For 10 crystals of space group Im-3, density, formation energy and mean nearest-neighbour distance were computed using SevenNet-0 in SevenNet, and the results are collected below. Mean atomic mass follows from the chemical formula alone and is given for comparison.

```json
[
  {"crystal": "LaFe4Sb12", "density (g/cm³)": 7.8, "mean atomic mass (u)": 107.26, "formation energy (eV/atom)": -0.254, "mean nearest-neighbour distance (Å)": 2.607},
  {"crystal": "BaFe4Sb12", "density (g/cm³)": 7.6, "mean atomic mass (u)": 107.17, "formation energy (eV/atom)": -0.209, "mean nearest-neighbour distance (Å)": 2.631},
  {"crystal": "CoSb3", "density (g/cm³)": 7.4, "mean atomic mass (u)": 106.05, "formation energy (eV/atom)": -0.184, "mean nearest-neighbour distance (Å)": 2.543},
  {"crystal": "CaFe4Sb12", "density (g/cm³)": 7.4, "mean atomic mass (u)": 101.45, "formation energy (eV/atom)": -0.206, "mean nearest-neighbour distance (Å)": 2.606},
  {"crystal": "CoAs3", "density (g/cm³)": 6.6, "mean atomic mass (u)": 70.92, "formation energy (eV/atom)": -0.287, "mean nearest-neighbour distance (Å)": 2.349},
  {"crystal": "Al12W", "density (g/cm³)": 3.9, "mean atomic mass (u)": 39.05, "formation energy (eV/atom)": -0.116, "mean nearest-neighbour distance (Å)": 2.738},
  {"crystal": "TaAl12", "density (g/cm³)": 3.8, "mean atomic mass (u)": 38.83, "formation energy (eV/atom)": -0.106, "mean nearest-neighbour distance (Å)": 2.769},
  {"crystal": "CoP3", "density (g/cm³)": 4.4, "mean atomic mass (u)": 37.96, "formation energy (eV/atom)": -0.510, "mean nearest-neighbour distance (Å)": 2.224},
  {"crystal": "Al12Mo", "density (g/cm³)": 3.2, "mean atomic mass (u)": 32.29, "formation energy (eV/atom)": -0.142, "mean nearest-neighbour distance (Å)": 2.737},
  {"crystal": "NbAl12", "density (g/cm³)": 3.1, "mean atomic mass (u)": 32.05, "formation energy (eV/atom)": -0.143, "mean nearest-neighbour distance (Å)": 2.775}
]
```

Crystals with a larger mean nearest-neighbour distance mostly have a higher formation energy as well, though not in every case. Not every pair fits. LaFe4Sb12 has 2.607 Å for the mean nearest-neighbour distance and CoSb3 has 2.543 Å, but the formation energy of LaFe4Sb12 (-0.254 eV/atom) is lower than that of CoSb3 (-0.184 eV/atom).